Comparing lattice parameter c and mean nearest-neighbour distance in crystals of space group Pmn2_1 that contain nitrogen

The table below collects the lattice parameter c and mean nearest-neighbour distance for 7 crystals of space group Pmn2_1 that contain nitrogen, computed with PBE in GPAW 26.7.0.

| crystal | c (Å) | mean nearest-neighbour distance (Å) |
|---|---|---|
| FeCoN | 4.6344 | 1.88 |
| HfNF | 5.0718 | 2.12 |
| HfTiN | 5.1182 | 2.15 |
| GaAlN2 | 5.1657 | 1.92 |
| ZrTiN | 5.1958 | 2.15 |
| Hf2TiNbN4 | 5.3002 | 2.20 |
| In2AsN | 6.3636 | 2.31 |

On the whole, mean nearest-neighbour distance and lattice parameter c go up together, in the sense that crystals whose mean nearest-neighbour distance is larger mostly have a larger lattice parameter c. Not every pair fits. With 2.12 Å, HfNF has a larger mean nearest-neighbour distance than GaAlN2 (1.92 Å), and still its lattice parameter c of 5.0718 Å is smaller than that of GaAlN2, 5.1657 Å. If we look down the mean nearest-neighbour distance column, In2AsN has the largest mean nearest-neighbour distance, 2.31 Å, while FeCoN has the smallest mean nearest-neighbour distance, 1.88 Å.